Below are the calculated elastic constant C44, bulk modulus and density of 18 crystals that contain arsenic. All values come from PET-OMAD-S calculations in UPET 0.3.1.

```
crystal      structure  C44 (GPa)  bulk modulus (GPa)  density (g/cm³)
Ga3In2AsN6        P3m1       50.6               141.8             6.25
TaWMoAs3         P-6m2      155.4               190.0            11.71
LiIn3As2Se2      P-4m2       22.4                40.3             5.06
Al3Ga2SbAs4        R3m       29.8                60.1             4.44
Ca4In4SbAs3        R3m       39.5                43.5             4.85
Ga6As5P           P3m1       33.1                65.8             5.12
Al3In2As3P2        R3m       28.2                66.5             4.15
TaWMoAs3          P3m1      155.6               190.0            11.71
Al3Ga2AsN4         R3m       54.1               142.3             4.60
Al2InSb2As        P3m1       23.3                50.1             4.70
Ca4In4Sb3As        R3m       35.6                38.8             4.97
AlGa2In2As5        R3m       25.9                59.0             5.13
AlGaBiAs           R3m       22.7                48.9             5.81
CsSc2AsC          P4mm        3.0                33.0             3.62
Al2AsN           P-4m2       65.0               113.7             3.78
Mg2CdAsCl3      P4/mmm       26.3                54.2             3.72
PtAs2             Pa-3       65.0               142.6            10.66
In6AsPN4          P3m1       30.1                92.6             6.27
```

TaWMoAs3 (P3m1) shows the highest elastic constant C44 in the table, 155.6 GPa, while CsSc2AsC shows the lowest, 3.0 GPa. As a tendency, the bulk modulus is higher for the crystals with a higher elastic constant C44. Ca4In4Sb3As does not follow this tendency: its elastic constant C44 is higher than that of AlGa2In2As5 (35.6 GPa compared with 25.9 GPa), yet its bulk modulus is lower (38.8 GPa compared with 59.0 GPa).